Below are PBEsol values of formation energy, density of states near the Fermi level and volume per atom for 17 crystals of space group Pmm2, obtained with VASP. Unlike the other columns, the mean atomic mass is fixed by the formula alone.

```
crystal	formation energy (eV/atom)	mean atomic mass (u)	DOS within 0.2 eV of the Fermi level (states/eV per atom)	volume per atom (Å³)
RbCeSeO	-1.8384	80.14	1.477	30.5
AlGa3Bi3As	-0.0053	117.25	0.069	29.3
Y2HfNb	0.2611	112.30	1.222	24.2
MgNbPBr	-0.1389	57.02	0.640	24.1
Hg7Pd	-0.0277	188.82	0.331	23.5
In3Ag3AuSb	-0.0132	123.35	0.354	21.1
InCuTeO	-0.4346	80.49	0.308	20.4
MgSnP2C2	0.3305	38.16	0.324	18.8
AlAg6Sb	-0.0273	99.50	0.251	17.5
ScTaAlGa	-0.3370	80.65	0.643	17.1
Al2Cd3Pt3	-0.3247	122.05	0.316	16.4
Cu3Ag3SnSb	0.0657	94.34	0.216	16.4
HfTa3Si4	-0.3645	104.21	0.414	16.0
Zr2TaVSi4	-0.4179	65.83	0.662	15.9
Ni2CuSn	-0.1565	74.91	0.569	12.8
Co5Re3	0.0721	106.66	0.996	12.0
GaCu6Si	-0.1237	59.89	0.272	11.8
```

The density of states near the Fermi level ranges from 0.069 states/eV per atom for AlGa3Bi3As to 1.477 states/eV per atom for RbCeSeO. The density of states near the Fermi level appears unrelated to the formation energy within this set.

Such calculations do not show whether all of these crystals can be made, and some exist only on paper.